Here are 16 crystals that contain arsenic, each with its minimum optical phonon frequency, maximum zone-centre phonon frequency without LO shift, mean nearest-neighbour distance and density. The numbers come from calculations with PBEsol, run in GPAW.

| crystal | structure | min. optical phonon at Γ (cm⁻¹) | max. phonon at Γ, no LO shift (cm⁻¹) | mean nearest-neighbour distance (Å) | density (g/cm³) |
|---|---|---|---|---|---|
| Nb2AsP | Imm2 | 160 | 378.7 | 2.54 | 7.4 |
| Al4AsP3 | P-43m | 113 | 423.9 | 2.39 | 2.7 |
| Al3AsP2 | I-4m2 | 101 | 436.9 | 2.39 | 2.8 |
| Ca3Ag3AsP2 | P-62m | 83 | 271.5 | 2.74 | 5.4 |
| MgCd2AsP | P3m1 | 73 | 216.7 | 2.68 | 5.7 |
| B3BiSbAs | P3m1 | 70 | 663.6 | 2.17 | 7.1 |
| Al2GaSbAs2 | Imm2 | 66 | 348.2 | 2.49 | 4.4 |
| SrSn2As2 | R-3m | 64 | 189.2 | 2.85 | 5.8 |
| Ga4SbAs5 | I-4 | 60 | 253.0 | 2.51 | 5.1 |
| AlGa5As6 | Cm | 54 | 359.1 | 2.46 | 5.0 |
| Ga3Sb2As | I-4m2 | 50 | 242.1 | 2.57 | 5.5 |
| Ga3AlAs4 | P3m1 | 47 | 364.0 | 2.46 | 4.8 |
| Al3Sb2As | P3m1 | 45 | 354.5 | 2.56 | 4.1 |
| AlIn2AsP2 | P3m1 | 45 | 371.7 | 2.47 | 4.4 |
| K2Ca2BiAs | P4mm | 44 | 208.0 | 3.15 | 3.4 |
| In6SbAs5 | Cm | 39 | 222.6 | 2.64 | 5.6 |

At the top of the mean nearest-neighbour distance scale sits K2Ca2BiAs, with 3.15 Å. At the bottom sits B3BiSbAs, with 2.17 Å. As a rule, the maximum zone-centre phonon frequency without LO shift is lower where the mean nearest-neighbour distance is larger. Compare Nb2AsP with AlGa5As6. The mean nearest-neighbour distance is 2.54 Å for Nb2AsP and 2.46 Å for AlGa5As6. The maximum zone-centre phonon frequency without LO shift is 378.7 cm⁻¹ for Nb2AsP and 359.1 cm⁻¹ for AlGa5As6. So Nb2AsP has the larger mean nearest-neighbour distance but the higher maximum zone-centre phonon frequency without LO shift.